Mean nearest-neighbour distance and surface energy for a set of films with (001) faces

Calculations with SevenNet-0 in SevenNet 0.13.0 gave the mean nearest-neighbour distance and surface energy of 13 films with (001) faces, which are listed here.

```
crystal,crystal structure,film,mean nearest-neighbour distance (Å),surface energy (J/m²)
AlCo(001),P2_13,4.5 Å,2.393,2.09
ZrTiO4(001),P2_1,10.3 Å,1.974,1.97
TiSi(001),Pnma,10.0 Å,2.475,1.97
VC(001),rock salt,4.1 Å,1.975,1.52
HfN(001),rock salt,6.8 Å,2.193,1.33
Al2Si2O7(001),C2/c,8.8 Å,1.647,1.30
Pd(001),fcc,7.8 Å,2.721,1.27
HfO2(001),I4_1/amd,10.5 Å,2.071,1.26
AlGaO3(001),C2/m,16.7 Å,1.808,1.08
Al(001),fcc,12.1 Å,2.845,0.72
LaC2(001),I4/mmm,13.1 Å,1.705,0.69
ZnF2(001),rutile,4.7 Å,1.905,0.69
MnS2(001),Pa-3,10.9 Å,2.232,0.63
```

The largest mean nearest-neighbour distance in the table belongs to Al(001), at 2.845 Å. The smallest mean nearest-neighbour distance belongs to Al2Si2O7(001), at 1.647 Å. In these data, the surface energy gives no clear indication of the mean nearest-neighbour distance. Pd(001) and HfO2(001) match closely in surface energy (1.27 J/m², 1.26 J/m²) but not in mean nearest-neighbour distance (2.721 Å, 2.071 Å).